# Calculated values of mean nearest-neighbour distance, shear modulus and bulk modulus for a set of crystals of space group Cm that contain nitrogen

Each row below is one of 12 crystals of space group Cm that contain nitrogen, with its mean nearest-neighbour distance, shear modulus and bulk modulus as calculated by MACE using MACE-MPA-0.

| crystal | mean nearest-neighbour distance (Å) | shear modulus (GPa) | bulk modulus (GPa) |
|---|---|---|---|
| TaWCN | 2.19 | 144.48 | 361.1 |
| Zr2HfTi3N6 | 2.18 | 132.92 | 254.1 |
| ZrHf2Ti3N6 | 2.13 | 130.89 | 259.4 |
| YSc2In2N5 | 2.28 | 105.74 | 164.7 |
| Ta5NbN3 | 2.16 | 104.16 | 298.4 |
| Sc3Ga2InN6 | 2.19 | 103.95 | 194.7 |
| YAl4Ga3N8 | 1.93 | 75.03 | 162.5 |
| YAl2Ga4InN8 | 1.95 | 68.43 | 141.9 |
| Al2B3P3N2 | 1.78 | 34.51 | 87.5 |
| Ga5InAs2N4 | 2.08 | 33.70 | 77.5 |
| Al2In3As3N2 | 2.20 | 26.96 | 77.7 |
| YAl3P3N | 2.19 | 24.22 | 83.5 |

The largest mean nearest-neighbour distance in this set belongs to YSc2In2N5 (2.28 Å). The smallest belongs to Al2B3P3N2 (1.78 Å). For these crystals, mean nearest-neighbour distance and shear modulus vary largely independently of each other. Similar mean nearest-neighbour distance does not guarantee similar shear modulus: Sc3Ga2InN6 has 2.19 Å and 103.95 GPa, while Al2In3As3N2 has 2.20 Å and 26.96 GPa.